**Crystals that contain tellurium compared by band gap, mean nearest-neighbour distance and density**

Values for band gap, mean nearest-neighbour distance and density of 14 crystals that contain tellurium come from r2SCAN+D3(BJ)-ATM+SOC calculations run in the unnamed code.

```
crystal,band gap (eV),mean nearest-neighbour distance (Å),density (g/cm³)
MoTeS (P6_3mc),0.604,2.52,6.603
TeH4CN2 (Pnma),2.858,1.19,2.596
ZnBeTe2 (R3m),1.890,2.49,5.421
InTe (rock salt),0.000,3.10,6.760
Al4Te2SeS (P3m1),1.142,2.52,3.601
HgZnTe2 (R3m),0.177,2.69,6.913
CdCuAgGeTe4 (I-4),0.000,2.62,6.003
ReTeS (P6_3mc),0.000,2.49,9.134
CdCu2GeTe4 (I-42m),0.000,2.60,6.035
Zn5CdTe6 (P31m),1.434,2.65,5.710
Be5CdTe6 (P31m),2.081,2.47,5.308
ZnTe (zinc blende),1.586,2.64,5.684
HgCdTe2 (R3m),0.000,2.82,6.800
MgHgTe2 (R3m),0.420,2.80,5.872
```

The 3 crystals that contain mercury have a mean band gap of 0.199 eV, the others 1.054 eV. Crystals with a higher density mostly have a smaller band gap. An exception: HgZnTe2 has a higher density than CdCuAgGeTe4 (6.913 g/cm³, 6.003 g/cm³), and still its band gap is larger (0.177 eV, 0.000 eV).